Here 17 crystals of two elements appear with their phonon-limited resistivity at 300 K, mean nearest-neighbour distance and electron mean free path at 300 K, each computed with r2SCAN using the unnamed code.

| crystal | resistivity from phonons at 300 K (μΩ cm) | mean nearest-neighbour distance (Å) | electron mean free path at 300 K (nm) |
|---|---|---|---|
| Y3O (P6_322) | 98.20 | 2.452 | 1.68 |
| Ti3Au (Pm-3n) | 44.19 | 2.617 | 3.38 |
| Zr2Si (P-62m) | 42.14 | 2.787 | 6.54 |
| Ti2Si (P-62m) | 28.02 | 2.579 | 8.54 |
| TaPd3 (P6_3/mmc) | 24.59 | 2.733 | 9.84 |
| AuRh (P4/nmm) | 16.71 | 2.697 | 7.48 |
| Ta3Nb (Fm-3m) | 15.83 | 2.862 | 3.02 |
| TaNi (P4/nmm) | 15.53 | 2.571 | 7.80 |
| TiPd2 (Immm) | 12.48 | 2.675 | 12.38 |
| TaAu (P4/mmm) | 12.39 | 2.885 | 7.32 |
| Pd3Pt (Cu3Au type) | 10.76 | 2.766 | 6.44 |
| TaPt (P4/mmm) | 9.97 | 2.803 | 10.14 |
| Ta3Ru (Fm-3m) | 9.33 | 2.784 | 12.15 |
| InAu2 (I4/mmm) | 8.96 | 2.821 | 10.75 |
| Au3Pt (Cu3Au type) | 4.07 | 2.881 | 26.82 |
| AuPd (R-3m) | 3.99 | 2.830 | 34.23 |
| AgPd (R-3m) | 2.91 | 2.825 | 46.94 |

The electron mean free path at 300 K ranges from 1.68 nm for Y3O to 46.94 nm for AgPd. The phonon-limited resistivity at 300 K and the electron mean free path at 300 K largely move in opposite directions. Compare TaPd3 with Pd3Pt: TaPd3 has the higher phonon-limited resistivity at 300 K (24.59 μΩ cm versus 10.76 μΩ cm) but the longer electron mean free path at 300 K (9.84 nm versus 6.44 nm). A further counterexample comes from Zr2Si and Ta3Nb. The phonon-limited resistivity at 300 K of Zr2Si (42.14 μΩ cm) exceeds that of Ta3Nb (15.83 μΩ cm), yet Zr2Si has an electron mean free path at 300 K of 6.54 nm, which is longer than the 3.02 nm of Ta3Nb.